## Maximum atomic spin moment, formation energy and degree of spin polarisation near the Fermi level across crystals that contain chromium

The maximum atomic spin moment, formation energy and degree of spin polarisation near the Fermi level below were calculated for 7 crystals that contain chromium with PBEsol, using VASP 6.6.1.

```
crystal    structure  max. spin moment of an atom (μB)  formation energy (eV/atom)  degree of spin polarisation (%)
TaV2CrC4        C2/m                              1.47                     -0.3705                                4
CrW2CN2         Imm2                              2.34                     -0.1430                               31
Ti3CrC2N2       Cmmm                              1.92                     -1.1419                               42
Sr2CrCuO4     P4/mmm                              3.11                     -2.0101                               66
BaCrTeS         Pmm2                              3.53                     -0.9768                               99
Sr2CrPbO6      Fm-3m                              1.88                     -2.0597                               99
Sr2CrGeO6      P-3m1                              1.89                     -2.2909                              100
```

At 100 %, the degree of spin polarisation near the Fermi level of Sr2CrGeO6 is the highest in the table. At 4 %, that of TaV2CrC4 is the lowest. A higher formation energy tends to go with a lower degree of spin polarisation near the Fermi level. Not all crystals follow this. BaCrTeS has a higher formation energy than Sr2CrCuO4 (-0.9768 eV/atom against -2.0101 eV/atom) but a higher degree of spin polarisation near the Fermi level (99 % against 66 %). Of the crystals, 3 contain carbon. Their mean degree of spin polarisation near the Fermi level is 26 %, against 91 % for the others.